The following table summarises ionisation energy and minimum direct gap for 8 films with (001) faces. The values were computed in VASP at the vdW-DF-cx level. Relaxation of the structures had been carried out beforehand with PBE.

| crystal | crystal structure | film | ionisation energy (eV) | minimum direct gap (eV) |
|---|---|---|---|---|
| PtSiS(001) | P2_13 | 5.8 Å | 5.675 | 1.142 |
| YNbO4(001) | P2/c | 10.6 Å | 7.292 | 3.497 |
| SiO2(001) | P4_12_12 | 10.6 Å | 8.202 | 3.632 |
| Si3Ge(001) | C2/m | 20.0 Å, H-capped | 4.663 | 0.951 |
| AlPO4(001) | P2_1 | 13.5 Å | 7.903 | 4.485 |
| Cs2CdF4(001) | I4/mmm | 7.4 Å | 5.488 | 4.246 |
| CsGaS2(001) | C2/c | 8.3 Å | 5.284 | 2.499 |
| HfO2(001) | rutile | 19.4 Å | 5.765 | 3.415 |

For AlPO4(001), a minimum direct gap of 4.485 eV is obtained, the largest in the table. The smallest, 0.951 eV, is obtained for Si3Ge(001). A general tendency is seen: as the ionisation energy becomes higher, the minimum direct gap mostly becomes larger too. The tendency does not hold for YNbO4(001) compared with Cs2CdF4(001). With ionisation energy values of 7.292 eV and 5.488 eV, their minimum direct gaps are 3.497 eV and 4.246 eV, so the minimum direct gap of YNbO4(001) is smaller.